Below are the effective electron mass, lattice parameter b and effective hole mass of 6 crystals of space group P2/c that contain oxygen. The calculations used PBEsol as implemented in the unnamed plane-wave code.

```
crystal  electron mass (mₑ)   b (Å)  hole mass (mₑ)
SnSiO3                  0.4  4.7505           1.171
NbBiO4                  1.1  5.5933           0.887
LaTaO4                  1.6  5.6714           1.860
MnWO4                   1.6  5.7137           0.866
YTaO4                   1.6  5.4188           1.833
YNbO4                   1.8  5.3956           1.726
```

In this table the lattice parameter b and the effective electron mass show no clear relation. MnWO4 has the largest lattice parameter b in the table, 5.7137 Å, and SnSiO3 has the smallest lattice parameter b, 4.7505 Å.